Below are band gap, mean nearest-neighbour distance and density of 8 crystals that contain thorium, calculated with optB88-vdW using VASP.

| crystal | band gap (eV) | mean nearest-neighbour distance (Å) | density (g/cm³) |
|---|---|---|---|
| Th2BrN2Cl (P4mm) | 2.48 | 2.67 | 8.2 |
| ThBrN (P4/nmm) | 2.53 | 2.69 | 8.4 |
| ThRh2 (P6_3/mmc) | 0.00 | 2.82 | 12.5 |
| ThSe2 (Pnma) | 0.67 | 3.00 | 8.3 |
| Th2Ag (I4/mcm) | 0.00 | 3.12 | 11.3 |
| ThTe2 (Pnma) | 0.17 | 3.21 | 8.4 |
| Th2In (I4/mcm) | 0.00 | 3.22 | 10.4 |
| ThY (P4/mmm) | 0.00 | 3.56 | 8.4 |

The density is highest for ThRh2 and lowest for Th2BrN2Cl, at 12.5 g/cm³ and 8.2 g/cm³ respectively. As a rule, the entries with a higher density are those with a smaller band gap. ThBrN and ThSe2 go against this: ThBrN has the higher density of the two (8.4 g/cm³ against 8.3 g/cm³), yet its band gap is larger, 2.53 eV against 0.67 eV. Close in density, at 8.2 g/cm³ and 8.3 g/cm³, the crystals Th2BrN2Cl and ThSe2 are far apart in band gap, at 2.48 eV and 0.67 eV.